Using VASP 6.6.1 with r2SCAN, we calculated the minimum direct gap and effective electron mass of 9 crystals that contain cadmium. The table summarizes the values. The crystal structures had been relaxed with PBEsol before these calculations were run. No calculation was needed for the mean atomic mass, since it follows from the formula.

```
crystal     structure  minimum direct gap (eV)  electron mass (mₑ)  mean atomic mass (u)
Cd6Te3Se2S         Pm                    0.939               0.099                 103.9
Zn3Cd3SeS5       P3m1                    1.774               0.163                  64.4
Mg3Cd3SeS5       P3m1                    2.226               0.218                  54.1
ScInCdO4          R3m                    1.731               0.276                  48.0
CaMg2CdS4          Cm                    3.192               0.278                  41.2
CdF2           rutile                    3.531               0.446                  50.1
Mg4ZnCdO6       P-3m1                    2.795               0.448                  30.9
CdCN2           I-42d                    3.195               0.766                  38.1
VCd2BO6            R3                    2.935               1.229                  38.3
```

The effective electron mass and the mean atomic mass mostly move in opposite directions. A crystal with a larger effective electron mass usually has a lower mean atomic mass. One exception: VCd2BO6 has a larger effective electron mass than Mg4ZnCdO6 (1.229 mₑ against 0.448 mₑ), while the mean atomic mass of VCd2BO6 is higher (38.3 u against 30.9 u).